The density, formation energy and lattice parameter a in this table belong to 6 crystals of space group P6/mmm that contain cadmium and result from calculations with MACE-MPA-0 in MACE 0.3.16.

\begin{tabular}{lrrr}
\hline
crystal & density (g/cm³) & formation energy (eV/atom) & a (Å) \\
\hline
CaCd2 & 5.476 & -0.341 & 5.0202 \\
CdCo6Ge6 & 8.576 & -0.101 & 5.1120 \\
Cs2Cd3SeN2 & 4.091 & 0.132 & 6.9737 \\
ThCd2 & 9.826 & -0.190 & 5.0850 \\
CaZn10Cd & 6.411 & -0.065 & 5.3065 \\
CdCo & 8.075 & 0.317 & 5.1328 \\
\hline
\end{tabular}

You can see a tendency for the lattice parameter a to be larger where the formation energy is higher. The tendency breaks for CdCo and Cs2Cd3SeN2. With 0.317 eV/atom against 0.132 eV/atom, the formation energy of CdCo is higher, yet its lattice parameter a (5.1328 Å) is smaller than that of Cs2Cd3SeN2 (6.9737 Å). Of all entries, Cs2Cd3SeN2 shows the largest lattice parameter a (6.9737 Å) and CaCd2 the smallest (5.0202 Å).